Longitudinal speed of sound and density for a set of crystals of space group Pm that contain nitrogen

All longitudinal speed of sound and density values in the following table come from PBEsol calculations in the unnamed plane-wave code. The table covers 11 crystals of space group Pm that contain nitrogen.

```
crystal    longitudinal speed of sound (km/s)  density (g/cm³)
Si2SnN4                                   7.3              4.6
Ta2VCN2                                   6.6             11.7
Si3CN4                                    9.7              3.0
Y3AlN4                                    6.3              4.7
Ta2NbCN2                                  6.7             11.9
ScAl2GaN4                                 8.4              4.0
Al2GaB5N8                                11.4              3.9
YSc4InN6                                  8.3              5.4
SiGe4SnN8                                 6.7              5.2
ScIn3N4                                   5.8              6.1
Sc3AlN4                                   8.4              3.7
```

Crystals with a higher density mostly have a lower longitudinal speed of sound. Not every pair fits. The longitudinal speed of sound of Ta2NbCN2 is higher than that of Y3AlN4 (6.7 km/s against 6.3 km/s), although the density of Ta2NbCN2 is higher (11.9 g/cm³ against 4.7 g/cm³). Of all entries, Al2GaB5N8 has the highest longitudinal speed of sound, at 11.4 km/s, and ScIn3N4 the lowest, at 5.8 km/s.